**Calculated densities of states near the Fermi level of crystals that contain silicon**

For 8 crystals that contain silicon, the densities of states near the Fermi level were calculated with LDA, using GPAW 26.7.0, and the results are collected in the following table. Prior to these calculations, each crystal structure was relaxed with r2SCAN+D3(BJ). No calculation is needed for the mean atomic mass, which is determined by the formula of each crystal.

| crystal | structure | DOS within 0.2 eV of the Fermi level (states/eV per atom) | mean atomic mass (u) |
|---|---|---|---|
| ZnSiN2 | P-6m2 | 0.27 | 30 |
| SiS | Cmc2_1 | 0.04 | 30 |
| TiSiP2I2 | Pm | 0.31 | 65 |
| Zn3SiSe | P3m1 | 0.17 | 61 |
| SiP2C | Pmn2_1 | 0.09 | 26 |
| SiGeSb2Cl2 | Pmm2 | 0.38 | 69 |
| SiAs2C | Pmn2_1 | 0.09 | 47 |
| SiTe2 | CdI2 type | 0.48 | 94 |

As a rule, though not without exceptions, the mean atomic mass is higher for those crystals whose density of states near the Fermi level is higher. Exceptions do occur. For ZnSiN2, a density of states near the Fermi level of 0.27 states/eV per atom is found together with a mean atomic mass of 30 u, and for SiAs2C, a density of states near the Fermi level of 0.09 states/eV per atom together with a mean atomic mass of 47 u. Thus ZnSiN2 has the higher density of states near the Fermi level, but its mean atomic mass is lower. At one end of the range lies SiTe2, whose density of states near the Fermi level of 0.48 states/eV per atom is the highest in the table. At the other end lies SiS, with 0.04 states/eV per atom.